The table lists the elastic constant C11 and Poisson's ratio of 14 crystals with the rock-salt structure, as calculated with PET-MAD-S 1.6 in UPET 0.3.1.

| crystal | C11 (GPa) | Poisson's ratio |
|---|---|---|
| YSb | 141.7 | 0.25 |
| SnS | 131.0 | 0.29 |
| LaSb | 116.0 | 0.24 |
| NbGe | 324.3 | 0.36 |
| LaS | 197.2 | 0.29 |
| LiBr | 49.3 | 0.22 |
| TiAs | 266.5 | 0.23 |
| SnAs | 138.9 | 0.28 |
| WC | 726.1 | 0.34 |
| LiCl | 61.7 | 0.23 |
| LaP | 182.8 | 0.24 |
| LiI | 38.2 | 0.21 |
| LiF | 124.6 | 0.20 |
| BaO | 130.8 | 0.27 |

The Poisson's ratio ranges from 0.20 for LiF to 0.36 for NbGe. Where the Poisson's ratio is higher, the elastic constant C11 is, as a rule, higher too. Against this trend, the elastic constant C11 of SnS (131.0 GPa) is lower than that of TiAs (266.5 GPa), even though the Poisson's ratio of SnS (0.29) is higher than that of TiAs (0.23). The series LiF 0.20, LiCl 0.23, LiBr 0.22, LiI 0.21 differs only in one element, taken successively further down its group. No steady trend in the Poisson's ratio is seen. The mean Poisson's ratio amounts to 0.21 among the 4 crystals that contain lithium and to 0.28 among the rest.